### Density and volume per atom of crystals of space group P3m1

For 8 crystals of space group P3m1, density and volume per atom were calculated with LDA using CP2K 2026.2. The results are given below. The mean atomic mass is not a calculated result. It follows directly from the chemical formula.

| crystal | density (g/cm³) | mean atomic mass (u) | volume per atom (Å³) |
|---|---|---|---|
| In6As3P2N | 5.59 | 82 | 24.498 |
| AlGa2SbP2 | 4.33 | 58 | 22.378 |
| Cd6Te2Se3S | 5.73 | 100 | 28.941 |
| Ga2In4Sb3As3 | 5.71 | 99 | 28.797 |
| CdSiSbN | 5.66 | 69 | 20.245 |
| In6SbAs5 | 5.73 | 99 | 28.637 |
| MgZn3Te2Se2 | 5.13 | 79 | 25.653 |
| MgZnO2 | 4.34 | 30 | 11.631 |

The data show a tendency for a higher density to go with a higher mean atomic mass. Compare CdSiSbN (density 5.66 g/cm³, mean atomic mass 69 u) with In6As3P2N (density 5.59 g/cm³, mean atomic mass 82 u). Here the crystal with the higher density has the lower mean atomic mass. Splitting the table into the 3 crystals that contain indium and the remainder gives mean densities of 5.68 g/cm³ and 5.04 g/cm³, respectively. The density is almost equal for Ga2In4Sb3As3 (5.71 g/cm³) and CdSiSbN (5.66 g/cm³). The mean atomic mass, however, differs clearly: 99 u against 69 u. These results do not establish that all listed crystals can be made, and some of them exist only on paper.